Below are the calculated Poisson's ratio, density and Debye temperature of 7 crystals of space group P4/mmm that contain oxygen. All values were obtained with PBE in GPAW.

```
crystal    Poisson's ratio  density (g/cm³)  elastic Debye temperature (K)
MgZnO2                0.26            5.108                         645.02
SrTi2SnO6             0.27            5.382                         606.55
KNaTa2O6              0.25            6.718                         583.15
ZrPbSeO2              0.28            7.073                         330.83
Ba2ZrHfO6             0.24            7.080                         496.07
KHf2BiO6              0.28            8.207                         437.69
ZrHfPb2O6             0.28            8.914                         413.15
```

The Debye temperature is mostly lower where the density is higher, though not in every case. The tendency does not hold for KHf2BiO6 and ZrPbSeO2. Although KHf2BiO6 has the higher density, 8.207 g/cm³ compared with 7.073 g/cm³, its Debye temperature of 437.69 K is higher than the 330.83 K of ZrPbSeO2. Although ZrPbSeO2 and Ba2ZrHfO6 differ little in density, with 7.073 g/cm³ and 7.080 g/cm³, the Debye temperature is 330.83 K for ZrPbSeO2 and 496.07 K for Ba2ZrHfO6.